## Crystals of three elements and their c-axis Drude plasma energy, Fermi velocity and basal-plane product of resistivity and mean free path

We tabulate the c-axis Drude plasma energy, Fermi velocity and basal-plane product of resistivity and mean free path for 8 crystals of three elements. Every entry was calculated. The method is PBEsol, and the program is VASP 6.6.1.

\begin{tabular}{lrrr}
\hline
crystal & c-axis Drude plasma energy (eV) & mean Fermi velocity (×10⁵ m/s) & basal-plane product of resistivity and mean free path (×10⁻¹⁶ Ω m²) \\
\hline
TiCu2Mo (P4mm) & 3.3 & 2.2 & 9.52 \\
TiNbGe (P3m1) & 1.4 & 3.0 & 10.41 \\
NiCu2Pt (I4/mmm) & 5.2 & 3.2 & 6.04 \\
TiCuS2 (P-3m1) & 2.3 & 3.5 & 9.07 \\
Hf2AlN (R-3m) & 4.3 & 5.2 & 16.52 \\
AlCu2Pt (R-3m) & 4.4 & 6.3 & 6.97 \\
CuAuGe2 (P-3m1) & 6.6 & 10.3 & 8.00 \\
InCu2Sn (P-6m2) & 6.9 & 10.9 & 8.65 \\
\hline
\end{tabular}

Crystals with a higher Fermi velocity mostly have a higher c-axis Drude plasma energy as well. This is a tendency, not a strict rule. Compare Hf2AlN with NiCu2Pt. The Fermi velocity is higher for Hf2AlN, at 5.2 ×10⁵ m/s against 3.2 ×10⁵ m/s. The c-axis Drude plasma energy of Hf2AlN, 4.3 eV, is nevertheless lower than that of NiCu2Pt, 5.2 eV. The mean Fermi velocity is 2.9 ×10⁵ m/s for the 3 crystals that contain titanium. It is 7.2 ×10⁵ m/s for the others.